# Crystals of space group I422: shear modulus, lattice parameter c, transverse speed of sound and longitudinal speed of sound

For 7 crystals of space group I422, the table gives shear modulus, lattice parameter c, transverse speed of sound and longitudinal speed of sound. The values come from PBEsol calculations that I run in VASP.

| crystal | shear modulus (GPa) | c (Å) | transverse speed of sound (km/s) | longitudinal speed of sound (km/s) |
|---|---|---|---|---|
| SrAl2Te4 | 17.26 | 6.649 | 1.89 | 3.3 |
| BaAl2Te4 | 15.92 | 6.657 | 1.80 | 3.1 |
| KNaAl2Te4 | 13.50 | 6.848 | 1.75 | 3.1 |
| Al2PbTe4 | 16.40 | 6.652 | 1.67 | 3.0 |
| NaAgAu2F8 | 16.21 | 10.604 | 1.57 | 3.1 |
| NaGa2TlTe4 | 15.75 | 6.769 | 1.57 | 2.8 |
| InTlAg2I4 | 9.13 | 7.515 | 1.15 | 2.3 |

I see a tendency for the transverse speed of sound to be higher in crystals whose longitudinal speed of sound is higher. Compare NaAgAu2F8 with Al2PbTe4. The longitudinal speed of sound is 3.1 km/s for NaAgAu2F8 and 3.0 km/s for Al2PbTe4. The transverse speed of sound is 1.57 km/s and 1.67 km/s. So NaAgAu2F8 has the higher longitudinal speed of sound and yet the lower transverse speed of sound. The longitudinal speed of sound ranges from 2.3 km/s for InTlAg2I4 up to 3.3 km/s for SrAl2Te4. The mean longitudinal speed of sound is 3.1 km/s among the crystals that contain aluminium (there are 4) and 2.7 km/s among the others.